**Crystals that contain rhenium and their calculated Fermi velocity, density and volume per atom**

We list below the Fermi velocity, density and volume per atom of 9 crystals that contain rhenium. None of these numbers is measured: all come from PBEsol calculations run in Quantum ESPRESSO.

```
crystal,structure,mean Fermi velocity (×10⁵ m/s),density (g/cm³),volume per atom (Å³)
Ni2ReSi,Heusler,2.6,11.7,11.79
ScTaZnRe,F-43m,3.4,12.2,16.25
Re3Mo,P-6m2,4.1,18.4,14.78
InAgPdRe,F-43m,4.1,12.9,16.52
AlRe2,I4/mmm,4.9,15.7,14.09
NbRe2,CdI2 type,5.3,16.5,15.62
ZnAgRe2,P4/mmm,5.3,15.4,14.75
TiTaRe2,Pmmm,6.1,16.3,15.31
ReW3,Immm,6.3,19.9,15.41
```

The density ranges from 11.7 g/cm³ for Ni2ReSi up to 19.9 g/cm³ for ReW3. There is a tendency for the Fermi velocity and the density to rise together: crystals with a higher Fermi velocity usually have a higher density. One exception: ZnAgRe2 has a higher Fermi velocity than Re3Mo (5.3 ×10⁵ m/s against 4.1 ×10⁵ m/s), while its density is lower (15.4 g/cm³ against 18.4 g/cm³).